Below are 6 crystals of space group P-6m2. Their lattice thermal conductivity at 300 K and elastic constant C33 were calculated with PET-OMat-S+D3(BJ). The program was UPET 0.3.1.

| crystal | lattice thermal conductivity at 300 K (W/(m K)) | C33 (GPa) |
|---|---|---|
| CsZnSb | 2.0 | 36 |
| InSe | 6.8 | 41 |
| CsZnAs | 2.9 | 47 |
| CsZnP | 3.6 | 60 |
| LaLuO3 | 9.4 | 322 |
| LaScO3 | 8.7 | 326 |

No crystal in the table has an elastic constant C33 above that of LaScO3, which is 326 GPa. No crystal has one below that of CsZnSb, which is 36 GPa. Crystals with a higher lattice thermal conductivity at 300 K mostly have a higher elastic constant C33 as well. The tendency does not hold for InSe and CsZnAs. The lattice thermal conductivity at 300 K of InSe is 6.8 W/(m K), that of CsZnAs is 2.9 W/(m K). The elastic constant C33 of InSe is 41 GPa, that of CsZnAs is 47 GPa, so it is lower for InSe. Group the crystals by whether they contain zinc. There are 3 that do, with a mean elastic constant C33 of 48 GPa. The others have a mean elastic constant C33 of 230 GPa.